Calculations with PBE+D3(BJ) in CP2K 2026.2 give the bulk modulus and lattice parameter a for the 10 crystals of space group R3m in the table below.

\begin{tabular}{lrr}
\hline
crystal & bulk modulus (GPa) & a (Å) \\
\hline
ZnSiN2 & 176 & 3.06 \\
ZnGeN2 & 150 & 3.21 \\
ZnSnN2 & 128 & 3.42 \\
Al2GaInP4 & 80 & 3.94 \\
Mg2SeS & 51 & 4.11 \\
ZnHgSe2 & 54 & 4.18 \\
GaInSbAs & 48 & 4.33 \\
BiSbTe3 & 40 & 4.35 \\
ZnHgTeSe & 46 & 4.35 \\
HgZnTe2 & 44 & 4.48 \\
\hline
\end{tabular}

Of all the crystals in the table, ZnSiN2 has the highest bulk modulus, 176 GPa, and BiSbTe3 the lowest, 40 GPa. Crystals with a higher bulk modulus mostly have a smaller lattice parameter a. One exception: ZnHgSe2 has a higher bulk modulus than Mg2SeS (54 GPa against 51 GPa), while its lattice parameter a is larger (4.18 Å against 4.11 Å). A clear trend appears in ZnSiN2 176 GPa, ZnGeN2 150 GPa, ZnSnN2 128 GPa: as one element moves down its group, the bulk modulus goes down at each step.